Each of the 7 cadmium-doped crystals below appears with its distance to the site's neighbours and change in volume per atom, computed with r2SCAN in the unnamed code.

```
crystal,crystal structure,defect,mean distance to neighbours (Å),change in volume (%)
Al4Bi2O9,Pbam,"Cd-doped, cell of 30 atoms",2.18,5.16
ZnO,zinc blende,"Cd-doped, cell of 32 atoms",2.17,2.00
TiZnO3,R-3,"Cd-doped, cell of 40 atoms",2.25,1.86
Zn3N2,Ia-3,"Cd-doped, cell of 40 atoms",2.28,1.67
Nb2AlC,P6_3/mmc,"Cd-doped, cell of 32 atoms",3.02,1.06
Ag2Au7,P-31m,"Cd-doped, cell of 27 atoms",2.91,0.56
Ca3InO,Pm-3m,"Cd-doped, cell of 35 atoms",2.84,-0.44
```

There is a tendency for the distance to the site's neighbours to be smaller where the change in volume per atom is larger. One case against the tendency: Cd-doped Nb2AlC, with a larger change in volume per atom than Cd-doped Ca3InO (1.06 % against -0.44 %), has a distance to the site's neighbours of 3.02 Å, which is larger than the 2.84 Å of Cd-doped Ca3InO. At 3.02 Å, the distance to the site's neighbours of Cd-doped Nb2AlC is the largest in the table, while Cd-doped ZnO has the smallest, 2.17 Å. Taking only the 3 crystals that contain zinc, the mean distance to the site's neighbours comes to 2.23 Å. The remaining crystals give 2.74 Å.